### Computed values of density and volume per atom for crystals of space group Pmma

In the table I have put together the density and volume per atom of 14 crystals of space group Pmma. I calculated every value myself in VASP at the PBE level.

```
crystal   density (g/cm³)  volume per atom (Å³)
CaHf                  6.2                 29.06
BP                    3.4                 10.15
Ti2TeS                4.7                 22.56
CoSi                  6.7                 10.72
PtAs                 13.4                 16.67
Nb2PdSe4              7.1                 20.36
NaY                   2.8                 33.66
BeH2                  0.5                 11.14
BeTe                  5.8                 19.52
CuO                   5.9                 11.22
PTe                   5.6                 23.39
PtMo                 15.7                 15.35
KHf                   4.7                 38.43
GaMo                  9.0                 15.32
```

Comparing the volume per atom with the density, I did not see a consistent pattern in these crystals. Density is the mean atomic mass divided by the volume per atom. With the mass in u and the volume in Å³, multiplying by 1.6605 gives the density in g/cm³. The density ranges from 0.5 g/cm³ for BeH2 to 15.7 g/cm³ for PtMo.